### Table of calculated maximum atomic spin moment and maximum gap near the Fermi level for point defects in crystals that contain oxygen

For 9 point defects in crystals that contain oxygen, the maximum atomic spin moment and maximum gap near the Fermi level were calculated with LDA+U using VASP 6.6.1. The results are collected in the following table. The geometries were taken from an earlier relaxation carried out with PBEsol.

```json
[
  {"crystal": "LuAlGa2O6", "crystal structure": "R3", "defect": "Zn-doped, cell of 40 atoms", "max. spin moment of an atom (μB)": 0.077, "max. gap near the Fermi level (eV)": 3.1},
  {"crystal": "MnCuO2", "crystal structure": "P-1", "defect": "Ag-doped, cell of 32 atoms", "max. spin moment of an atom (μB)": 3.746, "max. gap near the Fermi level (eV)": 1.2},
  {"crystal": "WO3", "crystal structure": "P4/ncc", "defect": "25% Ce", "max. spin moment of an atom (μB)": 0.000, "max. gap near the Fermi level (eV)": 0.7},
  {"crystal": "Al2CoO4", "crystal structure": "spinel", "defect": "Au-doped, cell of 28 atoms", "max. spin moment of an atom (μB)": 2.736, "max. gap near the Fermi level (eV)": 1.9},
  {"crystal": "Li2CrO4", "crystal structure": "Cmcm", "defect": "Li interstitial, cell of 29 atoms", "max. spin moment of an atom (μB)": 0.682, "max. gap near the Fermi level (eV)": 2.0},
  {"crystal": "TiSiO4", "crystal structure": "F-43m", "defect": "Ti interstitial, cell of 25 atoms", "max. spin moment of an atom (μB)": 1.765, "max. gap near the Fermi level (eV)": 2.8},
  {"crystal": "Ba4Ta2O9", "crystal structure": "P6_3/m", "defect": "Mo-doped, cell of 30 atoms", "max. spin moment of an atom (μB)": 0.777, "max. gap near the Fermi level (eV)": 2.0},
  {"crystal": "LiNbO3", "crystal structure": "R3c", "defect": "Ti-doped, cell of 40 atoms", "max. spin moment of an atom (μB)": 0.136, "max. gap near the Fermi level (eV)": 3.3},
  {"crystal": "TiGeN2O", "crystal structure": "Cm", "defect": "8.33% C", "max. spin moment of an atom (μB)": 0.265, "max. gap near the Fermi level (eV)": 1.8}
]
```

The maximum gap near the Fermi level ranges from 0.7 eV for WO3 with 25% Ce to 3.3 eV for Ti-doped LiNbO3. In this table, the maximum gap near the Fermi level shows no clear dependence on the maximum atomic spin moment.